### Maximum zone-centre phonon frequency without LO shift, minimum optical phonon frequency and band gap for crystals that contain boron

Listed here are 12 crystals that contain boron with their maximum zone-centre phonon frequency without LO shift, minimum optical phonon frequency and band gap. All values were calculated with GFN1-xTB in tblite.

| crystal | max. phonon at Γ, no LO shift (cm⁻¹) | min. optical phonon at Γ (cm⁻¹) | band gap (eV) |
|---|---|---|---|
| AlB3PN3 (Imm2) | 1148.2 | -226 | 1.62 |
| B5P2N3 (R3m) | 1075.0 | 166 | 1.16 |
| B2PN (P-6m2) | 1363.1 | -474 | 0.74 |
| B6AsN5 (P-62m) | 1385.9 | -202 | 0.67 |
| AlB3As2P2 (Cm) | 700.1 | -34 | 0.62 |
| InB3P4 (P-43m) | 620.0 | -32 | 0.00 |
| B7SbN8 (Cmm2) | 1477.6 | -551 | 0.00 |
| B2AsN (P3m1) | 906.1 | 202 | 0.00 |
| AlB5P2N4 (Amm2) | 1341.4 | -249 | 0.00 |
| FeB3N4 (P-6m2) | 1479.4 | -575 | 0.00 |
| B8AsPN6 (Pmm2) | 1635.5 | -320 | 0.00 |
| B3SbAs2N2 (P3m1) | 929.8 | 49 | 0.00 |

At 202 cm⁻¹, the minimum optical phonon frequency of B2AsN is the highest in the table, while FeB3N4 has the lowest, -575 cm⁻¹. Across the table, minimum optical phonon frequency and maximum zone-centre phonon frequency without LO shift tend to move in opposite directions: where the minimum optical phonon frequency is higher, the maximum zone-centre phonon frequency without LO shift is mostly lower. One case against the tendency: B5P2N3, with a higher minimum optical phonon frequency than AlB3As2P2 (166 cm⁻¹ against -34 cm⁻¹), has a maximum zone-centre phonon frequency without LO shift of 1075.0 cm⁻¹, which is higher than the 700.1 cm⁻¹ of AlB3As2P2. In the data for B6AsN5 and AlB5P2N4, too, the tendency does not hold. The minimum optical phonon frequency is higher for B6AsN5 (-202 cm⁻¹) than for AlB5P2N4 (-249 cm⁻¹), yet the maximum zone-centre phonon frequency without LO shift of B6AsN5 is higher, with 1385.9 cm⁻¹ against 1341.4 cm⁻¹. Frequencies printed as negative are imaginary. They indicate that the structure is not stable in the form listed here.